The table below collects the mean nearest-neighbour distance and density for 11 crystals of space group Pnma, computed with PET-OMat-S in UPET. Mean atomic mass is different: there is no calculation behind it, just the chemical formula.

```
crystal,mean nearest-neighbour distance (Å),density (g/cm³),mean atomic mass (u)
CdSbS2Cl,2.5773,4.492,66.75
Co2Ge,2.3723,9.101,63.50
NiAgP,2.4297,7.774,65.85
LiFeAsO4,1.8410,4.104,28.81
SrMgO2,2.1813,4.380,35.98
RuGe,2.5011,9.597,86.85
AgTe,2.8339,7.282,117.73
SrZrO3,2.1981,5.323,45.37
YNiO3,2.0110,5.935,39.12
Bi2Te3,3.0028,7.035,160.15
CdCO3,1.5051,5.003,34.48
```

Of all the crystals here, Bi2Te3 gives the largest mean nearest-neighbour distance, 3.0028 Å, and CdCO3 the smallest mean nearest-neighbour distance, 1.5051 Å. There's a trend here: go to a larger mean nearest-neighbour distance and the mean atomic mass tends to be higher too. Not every pair fits. With 2.5773 Å, CdSbS2Cl has a larger mean nearest-neighbour distance than RuGe (2.5011 Å), and still its mean atomic mass of 66.75 u is lower than that of RuGe, 86.85 u.